**Calculated volume per atom, density and band gap for crystals of space group P-3m1 that contain oxygen**

For 10 crystals of space group P-3m1 that contain oxygen, the volume per atom, density and band gap were calculated with PW91 in SIESTA 5.4.2. The results are listed in the table below. The mean atomic mass is not a calculated result. It follows directly from the chemical formula.

```
crystal     volume per atom (Å³)  density (g/cm³)  band gap (eV)  mean atomic mass (u)
Lu2O3                      13.04             10.1            3.7                    80
Ba3Hf2SnO9                 14.81              7.7            3.9                    69
Ba3Hf2TiO9                 14.18              7.5            2.6                    64
Ba3ZrHf2O9                 14.92              7.4            3.3                    67
Cs2SiPbO4                  17.79              6.6            0.0                    71
La2O3                      16.69              6.5            3.8                    65
Cs2SiSnO4                  17.21              5.7            0.0                    60
Y2O3                       13.78              5.4            4.1                    45
Cs2SrSiO4                  17.98              5.1            0.0                    56
P2O3                       17.44              2.1            0.0                    22
```

- As a rule, a larger band gap goes with a smaller volume per atom, though not in every case.
- The tendency does not hold for La2O3 and Ba3Hf2TiO9. The band gap of La2O3, 3.8 eV, is larger than that of Ba3Hf2TiO9, 2.6 eV, but its volume per atom, 16.69 Å³, is larger than the 14.18 Å³ of Ba3Hf2TiO9.
- Cs2SrSiO4 has the largest volume per atom in the table (17.98 Å³). The smallest volume per atom is found for Lu2O3 (13.04 Å³).
- The mean volume per atom is 17.66 Å³ for the 3 crystals that contain silicon and 14.98 Å³ for all others.

Band gaps calculated with PW91 are usually smaller than measured ones. PW91 usually gives volumes slightly larger than measured, and so densities slightly too low.